The following table gives the volumes per atom of 15 crystals of space group P1 that contain sulfur. The values are results of PBE calculations carried out in VASP 6.6.1. Unlike the other quantities, the mean atomic mass requires no calculation beyond the formula.

```
crystal    mean atomic mass (u)  volume per atom (Å³)
BaS                        84.7                 41.02
ZnCdSe4S2                  69.7                 29.60
In2S                       87.2                 28.22
Sn4Se3S                    93.0                 27.63
ZnCd3Se3S                  83.9                 27.22
Sn4SeS3                    81.2                 26.97
SnPb3S4                   108.6                 26.74
ZnCd2S3                    64.4                 24.12
MgS                        28.2                 23.06
Zn3Se2S                    64.4                 22.47
WS2                        82.7                 20.98
Mg3Cd2S5                   45.8                 19.17
Ta2SN4                     64.3                 17.94
Ti2GaS3                    43.6                 17.32
Mg5NiS6                    31.0                 17.19
```

Sorting the table by mean atomic mass shows the volume per atom increasing for the most part. A departure from this is found for SnPb3S4 and ZnCdSe4S2. Although the mean atomic mass of SnPb3S4 is higher (108.6 u versus 69.7 u), its volume per atom is smaller (26.74 Å³ versus 29.60 Å³). Another exception is found for Ta2SN4 and MgS. The mean atomic mass of Ta2SN4 (64.3 u) is higher than that of MgS (28.2 u), whereas the volume per atom of Ta2SN4, at 17.94 Å³, is smaller than the 23.06 Å³ obtained for MgS.